Computed band gaps for crystals of space group P2/c that contain oxygen

Using VASP 6.6.1, the band gaps were calculated at the r2SCAN level for 7 crystals of space group P2/c that contain oxygen, and the values are summarised in the following table. Structural relaxation had been performed separately, using PBE, before the properties were calculated. The mean atomic mass given in the table is derived from the composition alone and is not a result of the calculations.

\begin{tabular}{lrr}
\hline
crystal & band gap (eV) & mean atomic mass (u) \\
\hline
LuTaO4 & 4.871 & 70 \\
ScTaO4 & 4.553 & 48 \\
LaTaO4 & 4.393 & 64 \\
LaNbO4 & 3.815 & 49 \\
HfSnO4 & 3.780 & 60 \\
YSbO4 & 3.075 & 46 \\
GeSnO4 & 1.871 & 43 \\
\hline
\end{tabular}

The mean atomic mass and the band gap broadly increase together across the table. HfSnO4 and ScTaO4 depart from this pattern: with 60 u against 48 u, HfSnO4 has the higher mean atomic mass, yet its band gap of 3.780 eV is smaller than the 4.553 eV found for ScTaO4. Separating the table into the 3 crystals that contain tantalum and the others gives mean band gaps of 4.606 eV and 3.135 eV respectively. Values of the band gap range from 1.871 eV for GeSnO4 to 4.871 eV for LuTaO4.